### Crystals that contain aluminium: electronic permittivity, longitudinal speed of sound and transverse speed of sound

Here are the electronic permittivity, longitudinal speed of sound and transverse speed of sound of 7 crystals that contain aluminium, as obtained from PBE calculations with the unnamed plane-wave code.

| crystal | electronic relative permittivity | longitudinal speed of sound (km/s) | transverse speed of sound (km/s) |
|---|---|---|---|
| Sc2AlN3 (C2/m) | 9.1 | 9.954 | 6.1 |
| Sc3AlGaN5 (R3m) | 9.0 | 8.792 | 5.0 |
| GaAlN2 (P-4m2) | 5.3 | 8.444 | 4.9 |
| Al5As2P3 (R3m) | 8.6 | 6.859 | 3.9 |
| YAlGa4N6 (Cm) | 6.0 | 7.048 | 3.8 |
| K2NaAlAsP (Ima2) | 6.3 | 4.227 | 2.5 |
| Sc4AlN5 (C2/m) | 10.2 | 9.755 | 5.9 |

The extremes of the electronic permittivity are Sc4AlN5 at 10.2 and GaAlN2 at 5.3. There is a tendency for the electronic permittivity to be higher where the transverse speed of sound is higher. An exception to this is GaAlN2 compared with K2NaAlAsP. Its transverse speed of sound is higher (4.9 km/s against 2.5 km/s), and still its electronic permittivity (5.3) is lower than that of K2NaAlAsP (6.3).